For 9 crystals of space group Amm2, we calculated minimum direct gaps with HSE06 in VASP 6.6.1. The results are in the table. Before the calculations, the structures were relaxed with PBEsol. The mean atomic mass was not computed. It is taken from each formula.

```
crystal	mean atomic mass (u)	minimum direct gap (eV)
In2IBr	109.1	1.39
Al3InSb4	85.4	1.58
BaSrHf2O6	67.8	5.52
BaTi2PbO6	53.6	3.75
HfGeO4	52.5	6.12
Zr3HfO8	48.3	5.94
Cu5PS4Cl2	45.7	2.59
YAlInN3	45.5	1.10
NbTlF8	44.9	4.31
```

In minimum direct gap, YAlInN3 sits at the bottom with 1.10 eV. HfGeO4 sits at the top with 6.12 eV. Sorted by mean atomic mass, the crystals show no clear pattern in minimum direct gap. The mean atomic mass of YAlInN3 is 45.5 u, close to the 44.9 u of NbTlF8. Yet the minimum direct gap is 1.10 eV for YAlInN3 and 4.31 eV for NbTlF8. The mean minimum direct gap is 5.86 eV for the 3 crystals that contain hafnium and 2.45 eV for the rest.